# Grüneisen parameter, heat capacity at 300 K and density across crystals of three elements

Listed here are 8 crystals of three elements together with their Grüneisen parameter, heat capacity at 300 K and density, each obtained from a PBEsol calculation in VASP 6.6.1.

```
crystal   structure  Grüneisen parameter at 300 K  isobaric heat capacity at 300 K (J/(K·mol of atoms))  density (g/cm³)
AlGaRu2     Heusler                           2.0                                                    24            9.350
YPbS2        P4/mmm                           2.1                                                    25            6.476
TiNb2B6        R-3m                           1.5                                                    16            6.216
Mg3PbB        Pm-3m                           1.4                                                    23            4.864
KAuSe          Cmcm                           1.1                                                    25            5.960
Ni2SiGe3      Pn-3m                           1.9                                                    24            6.859
MgHgS2          R3m                           0.4                                                    23            5.009
Mg2AgAu      P4/mmm                           2.2                                                    25            8.430
```

The highest density in the set belongs to AlGaRu2 (9.350 g/cm³), and the lowest belongs to Mg3PbB (4.864 g/cm³). As a rule, though with exceptions, a crystal whose density is higher also has a larger Grüneisen parameter. Compare AlGaRu2 with YPbS2. The former has the higher density, 9.350 g/cm³ against 6.476 g/cm³, but its Grüneisen parameter is smaller, 2.0 against 2.1.